The following table summarizes the ionisation energy, electron affinity and minimum direct gap of 11 films that contain silicon, as calculated with GPAW at the PBE level. The atomic positions and cell parameters had been optimized with PBEsol before these calculations were performed.

```
crystal	crystal structure	film	ionisation energy (eV)	electron affinity (eV)	minimum direct gap (eV)
Si5Se2O8(001)	–	9 Å, Se at the surface	6.46	4.0	2.47
Si15P2N18(0001)	–	7 Å, P at the surface	5.57	4.2	1.67
ZrSi3O8(010)	Cmmm	9.5 Å	6.59	4.5	2.06
ZnSiS3(010)	Cc	5.6 Å	6.14	4.5	1.70
Mg5Si5As8P2(11-20)	–	10 Å, P at the surface	4.72	4.2	0.47
SiGeN2O(010)	Cc	11.3 Å	6.59	4.1	2.55
Si5Ge(100)	I-4m2	5.8 Å, H-capped	4.73	3.2	1.55
SiC(10-10)	wurtzite	10.7 Å, H-capped	4.86	2.0	3.07
CdSiP2(11-20)	–	8 Å, P at the surface	5.15	4.6	0.73
Si2Ge(110)	C2/m	11.1 Å, H-capped	4.69	3.4	1.67
K2SiF6(110)	Fm-3m	8.6 Å	8.08	1.6	6.51
```

Of all entries, K2SiF6(110) shows the highest ionisation energy (8.08 eV) and Si2Ge(110) the lowest (4.69 eV). Crystals with a larger minimum direct gap tend to have a higher ionisation energy as well. A deviation is observed for SiC(10-10) compared with ZrSi3O8(010). Its minimum direct gap is larger (3.07 eV against 2.06 eV), but its ionisation energy (4.86 eV) is lower than that of ZrSi3O8(010) (6.59 eV). For the 3 crystals that contain oxygen, the ionisation energy averages 6.55 eV, against 5.49 eV for all other entries. Although ZnSiS3(010) and Si2Ge(110) have nearly equal values of the minimum direct gap, 1.70 eV and 1.67 eV, the ionisation energy is 6.14 eV for ZnSiS3(010) and 4.69 eV for Si2Ge(110).